Results for crystals of space group P-3m1 that contain iridium: mean nearest-neighbour distance, minimum optical phonon frequency and elastic constant C11

Entries: 9 crystals of space group P-3m1 that contain iridium. Columns: mean nearest-neighbour distance, minimum optical phonon frequency and elastic constant C11, as calculated with PET-OMat-S in UPET.

| crystal | mean nearest-neighbour distance (Å) | min. optical phonon at Γ (cm⁻¹) | C11 (GPa) |
|---|---|---|---|
| NiIr | 2.538 | 99.2 | 455.6 |
| FeNi2Ir | 2.531 | 81.8 | 355.0 |
| Al6Co2AgIr3 | 2.540 | 68.3 | 289.4 |
| CoIr2Si6 | 2.381 | 67.5 | 226.6 |
| Ni7IrSi4 | 2.344 | 65.8 | 338.8 |
| TlIr2Sn2 | 2.736 | 54.6 | 160.3 |
| TlIr2Pb2 | 2.892 | 47.1 | 120.3 |
| TlIr2Ge2 | 2.506 | 17.9 | 138.2 |
| TlIr2Si2 | 2.422 | -37.2 | 143.8 |

The mean nearest-neighbour distance ranges from 2.344 Å for Ni7IrSi4 to 2.892 Å for TlIr2Pb2. Across these entries the elastic constant C11 and the mean nearest-neighbour distance vary without a clear pattern between them. Where the table gives a negative frequency, the mode is imaginary. This form of the structure is thus not stable.